### Calculated values of in-plane Young's modulus and mean nearest-neighbour distance, single layers that contain antimony

The table lists the in-plane Young's modulus and mean nearest-neighbour distance of 7 single layers that contain antimony, calculated with SevenNet-l3i5 in SevenNet.

| crystal | in-plane Young's modulus (N/m) | mean nearest-neighbour distance (Å) |
|---|---|---|
| GeSb2Te4 | 52 | 2.984 |
| Sb | 21 | 2.871 |
| GeSb2Se4 | 55 | 2.789 |
| GeSb2S4 | 52 | 2.658 |
| NbSbC2 | 111 | 2.107 |
| TaSbC2 | 107 | 2.100 |
| VSbC2 | 86 | 2.020 |

The mean nearest-neighbour distance ranges from 2.020 Å for VSbC2 to 2.984 Å for GeSb2Te4. As a rule, the mean nearest-neighbour distance falls as the in-plane Young's modulus rises, although individual crystals deviate. NbSbC2 is an exception to this: its in-plane Young's modulus is higher than that of VSbC2 (111 N/m against 86 N/m), yet its mean nearest-neighbour distance is larger (2.107 Å against 2.020 Å).